# Crystals of space group P3m1 and their minimum direct gaps

We calculated the minimum direct gaps of 8 crystals of space group P3m1 with rSCAN, using VASP, and collected the results in the table. The structures themselves were relaxed with r2SCAN+rVV10, not with the method used for the values. You can get the mean atomic mass from the formula alone, without any calculation of the crystal.

| crystal | minimum direct gap (eV) | mean atomic mass (u) |
|---|---|---|
| W2Mo2Te5Se3 | 0.768 | 120 |
| MgHfGe2O5 | 1.439 | 48 |
| MgGe2SnO5 | 0.558 | 41 |
| W4Te7Se | 0.607 | 142 |
| SiGe | 1.167 | 50 |
| Mo4Te7Se | 0.564 | 113 |
| MgZrGe2O5 | 1.476 | 38 |
| MgTiGe2O5 | 0.442 | 33 |

Knowing the mean atomic mass of a crystal here tells you little about its minimum direct gap. Not every group series is steady: MgTiGe2O5 0.442 eV, MgZrGe2O5 1.476 eV, MgHfGe2O5 1.439 eV. Here the minimum direct gap neither rises nor falls all the way.